All the values in the table below come from calculations, not measurements: PBE in Quantum ESPRESSO was used to work out the band gap, electron affinity and ionisation energy of 16 films with (11-20) faces.

```
crystal             crystal structure                    film  band gap (eV)  electron affinity (eV)  ionisation energy (eV)
AlGaO3(11-20)                     R3c                   9.9 Å          2.175                   4.895                   7.070
Al2Ga2InSb5(11-20)                R3m                   6.7 Å          0.150                   4.577                   4.728
CuInS2(11-20)                    P3m1                   5.9 Å          0.451                   4.576                   5.028
Ga4InAs5(11-20)                   R3m                   6.2 Å          0.412                   4.575                   4.987
InAs(11-20)                  wurtzite                   8.7 Å          1.006                   4.088                   5.094
AlGaAsN(11-20)                    R3m                   7.1 Å          0.768                   4.076                   4.845
Ge2Sn(11-20)                     P3m1         8.6 Å, H-capped          0.626                   3.904                   4.530
Al3Ga2Sb5(11-20)                  R3m                   4.4 Å          1.249                   3.747                   4.996
Sn5Se3S2(11-20)                  R-3m                   8.4 Å          0.910                   3.717                   4.628
AlIn2AsP2(11-20)                 P3m1                   4.2 Å          1.896                   3.619                   5.515
MgZnTe2(11-20)                   P3m1                  13.4 Å          1.896                   3.608                   5.504
Na3Li3Bi2(11-20)                P-6m2                  13.0 Å          0.190                   3.439                   3.629
LaLu2AlO6(11-20)                    –  8 Å, Al at the surface          3.776                   2.919                   6.695
BN(11-20)                    wurtzite                   7.7 Å          3.978                   2.647                   6.625
Ca2TeSe(11-20)                   R-3m                   4.4 Å          2.408                   2.500                   4.908
Cs2O(11-20)                      R-3m                  10.7 Å          0.553                   1.558                   2.111
```

The band gap ranges from 0.150 eV for Al2Ga2InSb5(11-20) up to 3.978 eV for BN(11-20). Broadly speaking, where the band gap is larger, the ionisation energy is higher as well. Not every pair follows this. The ionisation energy of Sn5Se3S2(11-20) (4.628 eV) is lower than that of CuInS2(11-20) (5.028 eV), even though Sn5Se3S2(11-20) has a larger band gap, 0.910 eV against 0.451 eV.